## Crystals that contain aluminium: band gaps

For 16 crystals that contain aluminium I calculated the band gaps with HSE06@PBE, running the calculations in GPAW 26.7.0. The table lists the results. Before these calculations, the crystal structures were relaxed with r2SCAN. The column with the mean atomic mass comes from the formulas, not from the calculations.

```
crystal             band gap (eV)  mean atomic mass (u)
AlGa3Sb2As2 (Amm2)            0.7                 78.69
Al5In3Sb8 (P3m1)              0.9                 90.84
AlTlCdTe4 (I-4)               1.0                122.02
Al6Sb2As3P (Pm)               1.4                 55.10
Al2HgTe4 (I-4)                1.9                109.28
Al5In3P8 (P3m1)               1.9                 45.45
Al2InAs2P (I-4m2)             2.0                 58.27
Na3AlP2 (Ibam)                2.2                 26.32
AlGaS3 (C2/m)                 2.6                 38.58
AlInO3 (R3m)                  3.9                 37.96
Zn2Al3InO8 (Cm)               4.2                 32.47
Al2GaN3 (P-3m1)               4.2                 27.62
SrHfAl2O6 (I-42m)             5.1                 41.61
Li2AlGaO4 (Pc)                6.0                 21.82
Al2O3 (R3m)                   6.1                 20.39
Lu2NbAlO7 (Cm)                6.2                 52.89
```

The band gap ranges from 0.7 eV for AlGa3Sb2As2 up to 6.2 eV for Lu2NbAlO7. On the whole, a higher mean atomic mass goes with a smaller band gap in this table.

Compare Lu2NbAlO7 with Na3AlP2. With 52.89 u against 26.32 u, Lu2NbAlO7 has a higher mean atomic mass, yet its band gap of 6.2 eV is larger than the 2.2 eV of Na3AlP2. I split the table into the 6 crystals that contain oxygen and the others. The mean band gap is 5.2 eV for the first group and 1.9 eV for the second. Not every crystal here is known to be makeable. The calculations do not settle this, and some of the structures exist only on paper.